### Calculated Young's modulus and elastic constant C11 for crystals that contain cadmium

The numbers in this table are calculated, not measured: Young's modulus and elastic constant C11 for 8 crystals that contain cadmium, from PBE runs in the unnamed code.

```json
[
  {"crystal": "Ga2CdO4 (spinel)", "Young's modulus (GPa)": 145.9, "C11 (GPa)": 193.19},
  {"crystal": "SrCd3O4 (Pm-3m)", "Young's modulus (GPa)": 132.4, "C11 (GPa)": 178.61},
  {"crystal": "GaCd2CuS4 (I-42m)", "Young's modulus (GPa)": 63.3, "C11 (GPa)": 79.36},
  {"crystal": "CdPbSe2 (R-3m)", "Young's modulus (GPa)": 56.5, "C11 (GPa)": 80.34},
  {"crystal": "ZnCdSeS (P3m1)", "Young's modulus (GPa)": 53.8, "C11 (GPa)": 75.77},
  {"crystal": "CdSe (wurtzite)", "Young's modulus (GPa)": 39.7, "C11 (GPa)": 65.39},
  {"crystal": "Cd2TeS (P3m1)", "Young's modulus (GPa)": 37.1, "C11 (GPa)": 60.27},
  {"crystal": "Cd3Sb2P4 (P-43m)", "Young's modulus (GPa)": 30.0, "C11 (GPa)": 70.36}
]
```

Elastic constant C11 and Young's modulus tend to go up together here: where the elastic constant C11 is higher, the Young's modulus is mostly higher as well. Not every pair follows it. For CdPbSe2 the elastic constant C11 is 80.34 GPa and for GaCd2CuS4 it is 79.36 GPa, but the Young's modulus of CdPbSe2 (56.5 GPa) is lower than that of GaCd2CuS4 (63.3 GPa). Ga2CdO4 comes out with the highest Young's modulus, 145.9 GPa. The lowest Young's modulus belongs to Cd3Sb2P4, at 30.0 GPa.